## Table of density, elastic constant C11 and mean nearest-neighbour distance for crystals of space group Pm-3m

Calculations with PET-MAD-S 1.6 in UPET gave the density, elastic constant C11 and mean nearest-neighbour distance shown below for 17 crystals of space group Pm-3m. Mean atomic mass is derived from the formula, not from the calculations.

| crystal | density (g/cm³) | C11 (GPa) | mean atomic mass (u) | mean nearest-neighbour distance (Å) |
|---|---|---|---|---|
| Ca3PI3 | 3.751 | 77.6 | 76 | 3.088 |
| Sn | 6.884 | 106.6 | 119 | 3.059 |
| In | 6.895 | 84.4 | 115 | 3.024 |
| Y4PTe3 | 5.782 | 159.7 | 96 | 3.023 |
| SnPb3SeS3 | 7.031 | 126.1 | 114 | 3.001 |
| CdPb3S4 | 7.071 | 131.0 | 108 | 2.936 |
| La3PbC | 7.499 | 122.9 | 127 | 2.817 |
| La3AlC | 5.458 | 130.2 | 91 | 2.802 |
| Y3MgN | 4.390 | 134.5 | 61 | 2.636 |
| YSc3N | 3.978 | 74.0 | 48 | 2.507 |
| Hg3NF3 | 9.987 | 134.1 | 96 | 2.409 |
| V4P | 4.965 | 288.9 | 47 | 2.318 |
| Hf3CdN4 | 12.287 | 483.2 | 88 | 2.283 |
| Hf3CuN4 | 12.208 | 538.0 | 82 | 2.233 |
| Sc3TiN4 | 4.593 | 466.2 | 30 | 2.210 |
| Ti4BN3 | 5.094 | 540.8 | 31 | 2.151 |
| Al3InN4 | 5.493 | 391.6 | 31 | 2.119 |

The elastic constant C11 is highest for Ti4BN3, at 540.8 GPa, and lowest for YSc3N, at 74.0 GPa. Most crystals with a larger mean nearest-neighbour distance show a lower elastic constant C11. The tendency does not hold for Y4PTe3 and YSc3N. Although Y4PTe3 has the larger mean nearest-neighbour distance, 3.023 Å against 2.507 Å, its elastic constant C11 of 159.7 GPa is higher than the 74.0 GPa of YSc3N. For the 8 crystals that contain nitrogen, the mean elastic constant C11 is 345.3 GPa, compared with 136.4 GPa for the others.